For 8 crystals that contain yttrium, the minimum optical phonon frequency, mean nearest-neighbour distance, transverse speed of sound and shear modulus given below were calculated with MACE-MPA-0+D3(BJ) using MACE.

\begin{tabular}{lrrrrr}
\hline
crystal & structure & min. optical phonon at Γ (cm⁻¹) & mean nearest-neighbour distance (Å) & transverse speed of sound (km/s) & shear modulus (GPa) \\
\hline
Y2TaNbO8 & P2 & 121.99 & 1.988 & 3.2 & 64.99 \\
YAlN2 & P-4m2 & 214.09 & 2.025 & 2.4 & 25.75 \\
Lu2YGaO6 & P-6m2 & -89.99 & 2.084 & 2.9 & 62.21 \\
Sr2YFeO6 & Fm-3m & -141.74 & 2.107 & 3.4 & 60.89 \\
LuYO3 & R32 & 131.11 & 2.204 & 3.1 & 69.56 \\
Y3Sc4N7 & R-3m & 84.52 & 2.309 & 5.4 & 150.50 \\
Y2ScInN4 & R3m & 81.06 & 2.350 & 4.2 & 110.13 \\
YAlS3 & R32 & 97.57 & 2.472 & 3.1 & 33.78 \\
\hline
\end{tabular}

Transverse speed of sound and shear modulus tend to rise together, a higher transverse speed of sound mostly going with a higher shear modulus. Although the transverse speed of sound of Sr2YFeO6 is higher than that of LuYO3 (3.4 km/s against 3.1 km/s), its shear modulus is lower (60.89 GPa against 69.56 GPa). YAlN2 has the lowest shear modulus (25.75 GPa), and Y3Sc4N7 the highest (150.50 GPa). Crystals that contain nitrogen, 3 in number, average a shear modulus of 95.46 GPa, the others 58.29 GPa. Imaginary phonon frequencies are listed in the table as negative values. Their presence shows that the structure is unstable in the given form.